Calculated transverse speed of sound, Young's modulus, band gap and volume per atom of crystals that contain gallium

The table below lists the transverse speed of sound, Young's modulus, band gap and volume per atom of 19 crystals that contain gallium, and every value in it was calculated with LDA in CP2K 2026.2.

| crystal | structure | transverse speed of sound (km/s) | Young's modulus (GPa) | band gap (eV) | volume per atom (Å³) |
|---|---|---|---|---|---|
| Ga2InBi2P | I-4m2 | 1.80 | 59 | 0.000 | 28.4 |
| GaAs | NiAs type | 1.83 | 60 | 0.000 | 18.5 |
| GaInSe2 | P4/mmm | 2.01 | 70 | 0.000 | 21.9 |
| AgGaS2 | I-42d | 2.17 | 63 | 0.812 | 20.5 |
| GaAlSb2 | Pmn2_1 | 2.55 | 82 | 0.476 | 28.1 |
| Al2GaInSb2As2 | Pm | 2.58 | 84 | 0.213 | 26.4 |
| GaCo | CsCl type | 2.81 | 202 | 0.000 | 11.2 |
| GaIn3H12 | R-3m | 2.84 | 55 | 0.000 | 15.2 |
| Al3GaSb2As2 | Cmm2 | 2.88 | 94 | 0.440 | 25.2 |
| AlGa4As5 | I-4 | 2.98 | 113 | 0.760 | 22.2 |
| AlGa2SbP2 | P3m1 | 3.10 | 105 | 0.000 | 22.4 |
| GaAl3As4 | P-43m | 3.22 | 109 | 1.100 | 22.3 |
| AlGa2As2P | P3m1 | 3.26 | 119 | 1.046 | 21.4 |
| Al2GaInS6 | R3 | 3.36 | 117 | 1.597 | 18.0 |
| YGaO3 | R3c | 3.42 | 191 | 3.917 | 11.0 |
| Al2GaAs2P | P3m1 | 3.42 | 115 | 1.232 | 21.5 |
| AlGaS3 | R3c | 3.57 | 124 | 1.594 | 17.1 |
| AlGaIn2N4 | P-42m | 3.58 | 206 | 0.907 | 12.8 |
| Al3GaH12 | R-3m | 4.66 | 75 | 1.647 | 11.2 |

Reading down the column, we find that the transverse speed of sound is highest for Al3GaH12, at 4.66 km/s, and lowest for Ga2InBi2P, at 1.80 km/s. The transverse speed of sound and the band gap generally go up together here: where the transverse speed of sound is higher, the band gap is usually larger too. An exception can be found in AlGa2SbP2 and AgGaS2. With 3.10 km/s, AlGa2SbP2 has a higher transverse speed of sound than AgGaS2 with 2.17 km/s, yet its band gap (0.000 eV) is smaller than the band gap of AgGaS2 (0.812 eV).

Band gaps from LDA are generally smaller than what measurements give, and this should be kept in mind when reading them.